### Films with (100) faces: electron affinity, minimum direct gap and surface energy

Here are 10 films with (100) faces with their electron affinity, minimum direct gap and surface energy. The values come from PBEsol calculations run in Quantum ESPRESSO 7.5.

\begin{tabular}{lrrrrr}
\hline
crystal & crystal structure & film & electron affinity (eV) & minimum direct gap (eV) & surface energy (J/m²) \\
\hline
BaPbO3(100) & I4/mcm & 12.0 Å & 5.81 & 0.246 & 0.807 \\
Mg4CdS5(100) & I-4m2 & 8.1 Å & 3.57 & 2.617 & 0.584 \\
Al2AsP(100) & Pmn2\_1 & 9.9 Å & 4.73 & 0.797 & 0.894 \\
ZrTiO4(100) & C2/m & 10.1 Å & 4.03 & 2.152 & 1.192 \\
AlNO4(100) & P2\_1 & 3.9 Å & 2.79 & 5.239 & 0.234 \\
Ga2AsP(100) & P-4m2 & 13.7 Å & 4.34 & 1.051 & 0.777 \\
Ga5As2P3(100) & C2 & 8.7 Å & 4.02 & 1.070 & 1.115 \\
TiSnO4(100) & Pmn2\_1 & 4.6 Å & 4.67 & 1.469 & 1.986 \\
In5As4P(100) & I-4m2 & 6.4 Å & 4.58 & 0.882 & 0.610 \\
NbGaO4(100) & C2/m & 6.0 Å & 3.92 & 3.719 & 0.566 \\
\hline
\end{tabular}

Going up in minimum direct gap, the electron affinity mostly goes down: a larger minimum direct gap tends to come with a smaller electron affinity. TiSnO4(100) and Ga2AsP(100) go against it. The minimum direct gap of TiSnO4(100) is larger than that of Ga2AsP(100) (1.469 eV and 1.051 eV), but the electron affinity of TiSnO4(100) is larger: 4.67 eV compared with 4.34 eV.